### Table of formation energy and band gap for crystals of space group P6_3mc that contain selenium

The values of formation energy and band gap shown here for 8 crystals of space group P6_3mc that contain selenium come from PBEsol calculations carried out in GPAW. No calculation is needed for the mean atomic mass, which is fixed by the chemical formula.

| crystal | formation energy (eV/atom) | mean atomic mass (u) | band gap (eV) |
|---|---|---|---|
| Mg2SeS | −1.3110 | 40 | 2.7 |
| CdSe | −0.5653 | 96 | 0.5 |
| Cd3Te2Se | −0.4242 | 112 | 0.3 |
| Hg3TeSe2 | −0.1926 | 148 | 0.0 |
| LiFeSe2 | −0.5777 | 55 | 0.0 |
| Mg3TeSe2 | −1.0676 | 60 | 1.7 |
| ZnHgSe2 | −0.4171 | 106 | 0.0 |
| Zn3TeSe2 | −0.5505 | 80 | 0.5 |

Crystals with a higher formation energy mostly show a smaller band gap, with some exceptions. This does not hold for Cd3Te2Se and LiFeSe2. The formation energy of Cd3Te2Se is higher (−0.4242 eV/atom against −0.5777 eV/atom), but its band gap of 0.3 eV is larger than the 0.0 eV of LiFeSe2.

Calculations with PBEsol generally underestimate band gaps compared with measurement.